For 14 point defects in crystals that contain antimony, the defect formation energy, outward shift of the neighbours and maximum shift of a host atom were calculated with PBEsol in VASP 6.6.1. The results are given below.

| crystal | crystal structure | defect | defect formation energy (eV) | mean outward shift of neighbours (Å) | max. shift of a host atom (Å) |
|---|---|---|---|---|---|
| Al3Ga2Sb4P | R3m | Sb vacancy (next to 1 Al and 3 Ga), cell of 29 atoms | 2.7 | −0.57 | 0.798 |
| SrZrPd2Sb2 | R3m | Zr vacancy, cell of 23 atoms | 3.3 | −0.39 | 1.456 |
| In4Sb2AsP | R3m | P-on-Sb antisite (site 2 of 2), cell of 32 atoms | −0.2 | −0.18 | 0.204 |
| InSbSe3 | – | Se-on-Sb antisite, sheet, cell of 20 atoms | 1.2 | −0.14 | 0.195 |
| Sb4Te5Se | – | Sb-on-Te antisite (site 1 of 3), sheet, cell of 20 atoms | 0.9 | −0.12 | 0.146 |
| AlGa5Sb6 | C222 | Al-on-Sb antisite (next to 1 Al and 3 Ga), cell of 24 atoms | 1.6 | −0.10 | 0.121 |
| SnSb | rock salt | Sn vacancy, cell of 31 atoms | 1.3 | −0.01 | 0.013 |
| BiSb3Se6 | – | Bi-on-Sb antisite (site 1 of 3), sheet, cell of 20 atoms | −0.3 | 0.06 | 0.085 |
| Ga3In2Sb2As3 | R3m | Sb-on-In antisite (next to 1 As and 3 Sb), cell of 30 atoms | 1.3 | 0.09 | 0.288 |
| Tl3SbS3 | R3m | Sb-on-S antisite, cell of 28 atoms | 1.7 | 0.11 | 0.514 |
| AlIn2Sb3 | I-4m2 | Sb-on-In antisite, cell of 30 atoms | 1.4 | 0.14 | 0.143 |
| AlIn3SbAs3 | R3m | Sb-on-Al antisite, cell of 32 atoms | 1.8 | 0.23 | 0.331 |
| AlB4Sb4N | R3m | Al-on-B antisite (site 3 of 4), cell of 30 atoms | 1.2 | 0.24 | 0.267 |
| Al2SbAs | P3m1 | Sb-on-Al antisite (next to 1 As and 3 Sb), cell of 36 atoms | 1.8 | 0.25 | 0.342 |

Of the crystals in the table, the Zr vacancy in SrZrPd2Sb2 has the largest maximum shift of a host atom, at 1.456 Å, and the Sn vacancy in SnSb has the smallest maximum shift of a host atom, at 0.013 Å. The defect formation energy mostly increases along with the maximum shift of a host atom, with some exceptions. The tendency does not hold for the P-on-Sb antisite in In4Sb2AsP and the Sn vacancy in SnSb. Although the P-on-Sb antisite in In4Sb2AsP has a larger maximum shift of a host atom (0.204 Å against 0.013 Å), its defect formation energy is lower (−0.2 eV against 1.3 eV). Defect energies are given for neutral defects, with atoms exchanged with the pure elements.